Crystals that contain lithium and their calculated mean nearest-neighbour distance, effective electron mass and formation energy

The values in the table come from r2SCAN calculations in VASP and give the mean nearest-neighbour distance, effective electron mass and formation energy of 10 crystals that contain lithium.

| crystal | mean nearest-neighbour distance (Å) | electron mass (mₑ) | formation energy (eV/atom) |
|---|---|---|---|
| LiYO2 (P6_3/mmc) | 1.905 | 0.5 | -3.119 |
| Li2Ta2CdO7 (I4/mmm) | 2.025 | 0.7 | -2.611 |
| LiInO2 (P6_3/mmc) | 1.880 | 0.3 | -1.864 |
| Na3LiBr4 (P-43m) | 2.653 | 0.4 | -1.811 |
| LiI (rock salt) | 2.997 | 0.6 | -1.501 |
| Rb2LiVS4 (Fddd) | 2.502 | 1.7 | -1.400 |
| Cs2LiSbI6 (Fm-3m) | 3.238 | 0.4 | -1.302 |
| K5LiSe3 (P-62m) | 2.933 | 0.3 | -1.186 |
| Li2S3 (Cmc2_1) | 2.251 | 0.6 | -0.839 |
| LiCu7O4 (C2/m) | 1.832 | 1.7 | -0.687 |

The formation energy is highest for LiCu7O4, at -0.687 eV/atom, and lowest for LiYO2, at -3.119 eV/atom. Comparing the effective electron mass with the formation energy, we see no consistent pattern in this table. Averaged over the 4 crystals that contain oxygen, the formation energy is -2.070 eV/atom, compared with -1.340 eV/atom for the rest.